For 9 point defects in crystals that contain ruthenium, the substitution energy and density of states near the Fermi level come from calculations with r2SCAN in VASP. The table collects them.

```
crystal      crystal structure                      defect  substitution energy (eV)  DOS within 0.4 eV of the Fermi level (states/eV per atom)
Pt3Ru2                    R-3m  Au-doped, cell of 35 atoms                      0.34                                                        1.0
IrRu5                      R32  Co-doped, cell of 24 atoms                      0.91                                                        0.8
RuB2                      Pmmn  Au-doped, cell of 24 atoms                      4.58                                                        0.3
Al3Rh2Ru                P4/mmm  In-doped, cell of 24 atoms                      1.96                                                        0.3
RuO3                    P6_322  Cl-doped, cell of 24 atoms                      0.93                                                        0.5
Ru                         fcc  Cu-doped, cell of 27 atoms                      0.44                                                        1.0
RuO2                  P4_2/mnm   C-doped, cell of 24 atoms                      4.08                                                        0.6
Al7CuRu8                I4/mmm  Zn-doped, cell of 32 atoms                      1.80                                                        0.8
Al6Co3NiRu2               Pmmm  Ge-doped, cell of 24 atoms                      0.94                                                        0.4
```

Crystals with a higher density of states near the Fermi level mostly have a lower substitution energy. C-doped RuO2 and Ge-doped Al6Co3NiRu2 break the tendency. With 0.6 states/eV per atom, C-doped RuO2 has a higher density of states near the Fermi level than Ge-doped Al6Co3NiRu2, which has 0.4 states/eV per atom. Yet the substitution energy of C-doped RuO2, 4.08 eV, is higher than that of Ge-doped Al6Co3NiRu2, 0.94 eV.